Table of mean nearest-neighbour distance and surface energy for films that contain nitrogen

Below are the mean nearest-neighbour distance and surface energy for 9 films that contain nitrogen. I obtained every value from CHGNet 0.3.0 calculations run in the chgnet package.

```
crystal       crystal structure    film  mean nearest-neighbour distance (Å)  surface energy (J/m²)
Zr2N(100)                rutile  13.4 Å                                2.232                  1.226
ScN(001)              rock salt  13.6 Å                                2.202                  0.712
InN(10-10)             wurtzite  15.3 Å                                2.154                  0.648
NbN(10-10)            NiAs type   5.1 Å                                2.132                  0.798
TiN(001)              rock salt  19.1 Å                                2.089                  0.791
Ca2VN3(001)                C2/c  11.5 Å                                1.995                  0.565
AlN(11-20)             wurtzite   6.2 Å                                1.834                  1.679
AlBN2(11-20)               P3m1   5.7 Å                                1.541                 −0.028
BN(11-20)              wurtzite   5.1 Å                                1.485                  1.260
```

Of the crystals in the table, Zr2N(100) has the largest mean nearest-neighbour distance (2.232 Å) and BN(11-20) the smallest mean nearest-neighbour distance (1.485 Å). As far as these results go, there is no clear link between mean nearest-neighbour distance and surface energy.